Crystals that contain boron: computed net spin moment per atom and formation energy

Using VASP with PBE+U, the net spin moment per atom and formation energy were calculated for 21 crystals that contain boron, and the table below gives the values.

| crystal | structure | net moment per atom (μB) | formation energy (eV/atom) |
|---|---|---|---|
| Ba3VBO7 | P6_3mc | 0.00 | -3.05 |
| LaV3B4O12 | R32 | 0.10 | -2.90 |
| SrMnB3O7 | Cmme | 0.33 | -2.85 |
| ScCoBO4 | Pmc2_1 | 0.00 | -2.81 |
| SrFeBO4 | Ccc2 | 0.00 | -2.66 |
| CsVB2O6 | Pmn2_1 | 0.00 | -2.62 |
| TaMn3B4O12 | R32 | 0.70 | -2.48 |
| CaFe2B2O6 | I4/mcm | 0.00 | -2.44 |
| RbFeBO3 | P2_12_12_1 | 0.00 | -2.24 |
| BaNi2B2O7 | Cmcm | 0.00 | -2.12 |
| Ni5B3O9F | Cm | 0.33 | -1.98 |
| FeHgBO4 | Ccc2 | 0.00 | -1.75 |
| NaEu4B3N6 | Im-3m | 2.00 | -1.20 |
| GdOs2B2 | Fddd | 1.40 | -0.43 |
| Eu3Au7B2 | P6_3/mmc | 1.79 | -0.27 |
| EuScNi4B4 | P4mm | 0.70 | -0.26 |
| EuNi4B | P6/mmm | 1.14 | -0.25 |
| Eu5Ni2B6 | R-3m | 2.83 | -0.23 |
| EuRe2SiB | Cmcm | 1.39 | -0.19 |
| Gd5V2B7 | Cmmm | 2.71 | 0.04 |
| Eu2WB2 | P4_2/mnm | 2.89 | 0.26 |

With 0.26 eV/atom, Eu2WB2 shows the highest formation energy of the set, whereas Ba3VBO7, at -3.05 eV/atom, shows the lowest formation energy. In most cases, a crystal with a higher formation energy also has a larger net spin moment per atom.

RbFeBO3 and SrMnB3O7 run against this tendency: the formation energy of RbFeBO3 is higher (-2.24 eV/atom against -2.85 eV/atom), yet its net spin moment per atom is smaller (0.00 μB against 0.33 μB). In the comparison of FeHgBO4 with TaMn3B4O12, the tendency is broken once more. Here FeHgBO4 has the higher formation energy of the two, at -1.75 eV/atom against -2.48 eV/atom, whereas its net spin moment per atom of 0.00 μB is smaller than the 0.70 μB of TaMn3B4O12. Averaged over the 12 crystals that contain oxygen, the formation energy is -2.49 eV/atom. For the remaining crystals the mean is -0.28 eV/atom.